**Crystals that contain germanium: volume per atom and density**

I calculated the volume per atom and density of 12 crystals that contain germanium with rev-vdW-DF2, using CP2K, and the values are collected in the table below. Keep in mind that the mean atomic mass is not a computed result. It is fixed by the composition.

```
crystal	volume per atom (Å³)	density (g/cm³)	mean atomic mass (u)
GeSb2Te4 (R3m)	32.357	6.1	118
InGe2SbTe5 (P3m1)	31.029	6.1	113
GeBiSbS4 (R3m)	24.178	5.2	76
Ge2BiSbS5 (R3m)	23.984	4.9	71
Ge4Se3S (Pm)	23.661	4.9	70
Zr3HfSi2Ge2 (Pm)	18.284	7.4	82
Ge3C (R3m)	18.107	5.3	57
Hf3Si2Ge4 (C222)	17.525	9.3	98
Si3Ge2SnC2 (Pm)	16.267	4.8	47
GeO (P4/nmm)	14.732	5.0	44
CaGeO3 (cubic perovskite)	10.885	4.9	32
ZrGeO4 (I4_1/a)	10.672	5.9	38
```

- GeSb2Te4 comes out on top in volume per atom at 32.357 Å³, while ZrGeO4 sits at the bottom with 10.672 Å³.
- As far as I can see, mean atomic mass and volume per atom tend to rise together here.
- I'd point out Hf3Si2Ge4 and Ge2BiSbS5 as a counterexample. Hf3Si2Ge4 has a mean atomic mass of 98 u and Ge2BiSbS5 one of 71 u, while their volumes per atom are 17.525 Å³ and 23.984 Å³, so the volume per atom of Hf3Si2Ge4 is smaller.
- For the 4 crystals that contain antimony I get a mean volume per atom of 27.887 Å³, against 16.267 Å³ for all the others.